Calculations with WC in Elk provide the minimum direct gaps of the 14 crystals that contain selenium compiled below. Geometries were taken from a prior relaxation with PBEsol. Mean atomic masses were determined from the formulas and are not computed results.

| crystal | structure | minimum direct gap (eV) | mean atomic mass (u) |
|---|---|---|---|
| NaYSe2 | R-3m | 2.7 | 67 |
| LiYSe2 | R-3m | 2.6 | 63 |
| MgSe | wurtzite | 2.5 | 52 |
| Na2Se | antifluorite | 2.0 | 42 |
| MgPbSe2 | P3m1 | 1.5 | 97 |
| Zn2SeS | P6_3mc | 1.4 | 60 |
| MgZn3Se4 | P3m1 | 1.4 | 67 |
| ZnSe | zinc blende | 1.2 | 72 |
| MgCd2Te2Se | P3m1 | 0.8 | 97 |
| HgPbSeS | R3m | 0.8 | 130 |
| Zn2Cd2Te2SeS | P3m1 | 0.6 | 90 |
| Cd2SeS | R3m | 0.6 | 84 |
| Ge2SnTe2Se | P3m1 | 0.3 | 100 |
| PbSe | rock salt | 0.2 | 143 |

The minimum direct gap ranges from 0.2 eV for PbSe to 2.7 eV for NaYSe2. A higher mean atomic mass generally goes with a smaller minimum direct gap in this set. NaYSe2 and Na2Se depart from this tendency. NaYSe2 has the higher mean atomic mass (67 u against 42 u), yet its minimum direct gap (2.7 eV) is larger than that of Na2Se (2.0 eV). Likewise, MgPbSe2 has a higher mean atomic mass than ZnSe (97 u and 72 u, respectively), while the minimum direct gap of MgPbSe2 (1.5 eV) is larger than that of ZnSe (1.2 eV).